We calculated the change in volume per atom and distance to the site's neighbours of 18 point defects in crystals that contain antimony at the PET-OMat-S level with UPET. The values are listed in the table below.

| crystal | crystal structure | defect | change in volume (%) | mean distance to neighbours (Å) |
|---|---|---|---|---|
| Al2GaSb3 | P3m1 | 25% Zn | -0.695 | 2.686 |
| AlGa2SbAs2 | P3m1 | Pb-doped, cell of 24 atoms | 3.134 | 2.827 |
| Ga6Sb5As | Pmm2 | In-doped, cell of 24 atoms | 1.730 | 2.817 |
| In4Sb3As | P-43m | 12.5% Sn | 1.230 | 2.872 |
| BaSb2O6 | P-31m | Y-doped, cell of 54 atoms | -3.381 | 2.489 |
| Ga3InSb4 | Cm | Cd-doped, cell of 32 atoms | -0.432 | 2.785 |
| MnPtSb | half-Heusler | As-doped, cell of 24 atoms | -1.095 | 2.629 |
| TaNbSb2 | Imm2 | 11.1% W | -0.442 | 2.788 |
| GaInSb2 | P3m1 | Cd-doped, cell of 36 atoms | -0.367 | 2.805 |
| GaInSbAs | Pmm2 | 25% Cd, −1.5% biaxial strain in the (001) plane | 0.632 | 2.718 |
| Ga2SbAs | R3m | Ge-doped, cell of 28 atoms | -0.165 | 2.492 |
| KHgSb | P-6m2 | Ag-doped, cell of 24 atoms | -1.583 | 2.745 |
| Cu2Sb | P4/nmm | Au-doped, cell of 24 atoms | 2.077 | 2.802 |
| AlGaSbP | R3m | 25% Ge | -3.606 | 2.474 |
| PtSb2 | Pa-3 | 12.5% Pb | 1.720 | 2.838 |
| Al4SbAs2P | R3m | Ge-doped, cell of 32 atoms | -1.597 | 2.463 |
| GaCdSbSe | R3m | 25% Ag | -1.283 | 2.681 |
| Ga3In2Sb5 | R3m | Pb-doped, cell of 30 atoms | 1.147 | 2.946 |

Pb-doped Ga3In2Sb5 shows the largest distance to the site's neighbours of all entries, 2.946 Å. At the other end of the range lies Ge-doped Al4SbAs2P, with 2.463 Å. Crystals with a larger distance to the site's neighbours generally also have a larger change in volume per atom, although the trend is not without exceptions. Ag-doped KHgSb and Ge-doped Ga2SbAs provide a counterexample. The distance to the site's neighbours of Ag-doped KHgSb is larger (2.745 Å against 2.492 Å), but the change in volume per atom of Ag-doped KHgSb is smaller (-1.583 % against -0.165 %). The same departure from the trend is seen for Pb-doped Ga3In2Sb5 and Au-doped Cu2Sb: the distance to the site's neighbours is larger for Pb-doped Ga3In2Sb5 (2.946 Å) than for Au-doped Cu2Sb (2.802 Å), but the change in volume per atom of Pb-doped Ga3In2Sb5 (1.147 %) is smaller than that of Au-doped Cu2Sb (2.077 %). Ge-doped Ga2SbAs (2.492 Å) and AlGaSbP with 25% Ge (2.474 Å) differ little in distance to the site's neighbours. Their changes in volume per atom, -0.165 % and -3.606 %, are however clearly distinct. The 5 crystals that contain indium have a mean distance to the site's neighbours of 2.825 Å, compared with 2.672 Å for the remainder.